**Crystals of space group P4/mmm that contain fluorine: elastic constant C33, elastic constant C12 and Debye temperature**

For this part of the report we calculated the elastic constant C33, elastic constant C12 and Debye temperature of 6 crystals of space group P4/mmm that contain fluorine using PBEsol in GPAW 26.7.0, and the results are collected in the table.

| crystal | C33 (GPa) | C12 (GPa) | elastic Debye temperature (K) |
|---|---|---|---|
| HfTeF2 | 262.74 | 10.5 | 300.51 |
| Pb2SbF | 53.41 | 43.7 | 174.15 |
| TaSF2 | 385.83 | 16.9 | 370.89 |
| K2PtF4 | 39.99 | 13.7 | 206.32 |
| CsGeI2F | 72.44 | 6.2 | 184.55 |
| Al2GaF9 | 316.64 | 37.2 | 666.45 |

Of all the crystals in the table, Al2GaF9 has the highest Debye temperature (666.45 K) and Pb2SbF the lowest (174.15 K). In general, the elastic constant C33 and the Debye temperature go up together, although not in every case. Pb2SbF and K2PtF4 depart from this pattern. The elastic constant C33 is higher for Pb2SbF (53.41 GPa) than for K2PtF4 (39.99 GPa), yet the Debye temperature of Pb2SbF, at 174.15 K, is lower than the 206.32 K found for K2PtF4.